Entries: 10 crystals of space group P-4 that contain sulfur. Columns: lattice parameter a and band gap, as calculated with PBEsol in VASP 6.6.1. Measured band gaps are usually larger than those calculated with PBEsol.

```
crystal,a (Å),band gap (eV)
Ta3VS10,7.9847,0.349
AlAgSeS,5.7642,1.478
NaLi3Ga4S8,5.7540,2.918
ZrSnSe2S2,5.7325,0.981
TlCuSeS,5.7103,0.000
Mg5Cd3S8,5.7103,2.363
AlCuTeS,5.6577,1.087
InCuSeS,5.6230,0.000
GaCuSeS,5.4260,0.516
AlCuSeS,5.4074,1.376
```

The lattice parameter a is largest for Ta3VS10 and smallest for AlCuSeS, at 7.9847 Å and 5.4074 Å. This table shows no consistent relation between the lattice parameter a and the band gap. The lattice parameter a grows steadily down the group: AlCuSeS 5.4074 Å, GaCuSeS 5.4260 Å, InCuSeS 5.6230 Å, TlCuSeS 5.7103 Å. Of the entries, 6 contain selenium. Their lattice parameter a averages 5.6106 Å, that of the others 6.2767 Å.